Each row of the table is one of 15 crystals of space group P3m1, and the columns give the elastic constant C13, maximum zone-centre phonon frequency without LO shift, shear modulus and minimum optical phonon frequency. These numbers were not measured but calculated, with PBEsol in the unnamed code.

| crystal | C13 (GPa) | max. phonon at Γ, no LO shift (cm⁻¹) | shear modulus (GPa) | min. optical phonon at Γ (cm⁻¹) |
|---|---|---|---|---|
| Ta3MoC2 | 159 | 673 | 146.9 | 74.9 |
| Al2GaB3As6 | 40 | 638 | 56.9 | 42.7 |
| ZrCuN2 | 115 | 633 | 70.9 | 96.8 |
| ScIn5N6 | 95 | 626 | 52.2 | 47.6 |
| TaVN | 178 | 590 | 139.3 | 169.6 |
| TaMoCS | 162 | 586 | 169.9 | 165.1 |
| Ga2In4As3N3 | 53 | 573 | 26.8 | 23.8 |
| AlNiRh | 114 | 389 | 90.6 | 105.7 |
| Al3NiIrRu | 124 | 352 | 89.2 | 155.4 |
| ZnHgS2 | 48 | 333 | 22.4 | 19.6 |
| MgZn3Te2Se2 | 31 | 321 | 20.3 | 32.0 |
| Zn2Hg2TeS3 | 42 | 316 | 17.3 | 14.4 |
| Zn5CdTe5S | 31 | 306 | 21.1 | 23.4 |
| Cd4SeS3 | 42 | 292 | 16.9 | 19.0 |
| InNiAuSn | 83 | 231 | 35.8 | 101.6 |

The 3 crystals that contain tantalum have a mean elastic constant C13 of 166 GPa, while the rest have a mean of 68 GPa. Comparing any two crystals in the table, the one with the higher elastic constant C13 will usually have the higher shear modulus too. This is a general pattern rather than a rule without exceptions.

Ga2In4As3N3 does not follow this pattern. Its elastic constant C13 of 53 GPa is higher than the 40 GPa of Al2GaB3As6, yet its shear modulus, 26.8 GPa, is lower than that of Al2GaB3As6 (56.9 GPa). A second exception appears when we compare Cd4SeS3 with Zn5CdTe5S. The elastic constant C13 of Cd4SeS3 is 42 GPa, against 31 GPa for Zn5CdTe5S, yet its shear modulus of 16.9 GPa is lower than the 21.1 GPa of Zn5CdTe5S.